The table below lists the lattice parameter b, band gap and volume per atom of 7 crystals of space group P1 that contain tellurium. All values were calculated with LDA in VASP 6.6.1.

```
crystal,b (Å),band gap (eV),volume per atom (Å³)
Zr3HfTe2S2O4,5.816,1.4,16.29
Li4TeSeO6,5.337,3.1,11.30
ZrHf3Te2S2O4,5.759,1.6,16.08
MgZnCdHg3Te6,7.761,0.2,32.12
Mg3Zn5Te2Se6,7.880,1.2,24.46
Mg3ZnTeSe3,8.017,1.7,26.02
Bi4Sb4Te10SeS,8.491,0.2,30.92
```

In the lattice parameter b column, the top value is found for Bi4Sb4Te10SeS and the bottom value for Li4TeSeO6, 8.491 Å and 5.337 Å respectively. Crystals with a larger volume per atom tend to have a larger lattice parameter b as well. Compare MgZnCdHg3Te6 with Mg3ZnTeSe3: although MgZnCdHg3Te6 has the larger volume per atom, 32.12 Å³ as opposed to 26.02 Å³, its lattice parameter b (7.761 Å) is smaller than that of Mg3ZnTeSe3 (8.017 Å). Averaged over the 3 crystals that contain oxygen, the lattice parameter b is 5.637 Å, and over the remaining ones it is 8.037 Å.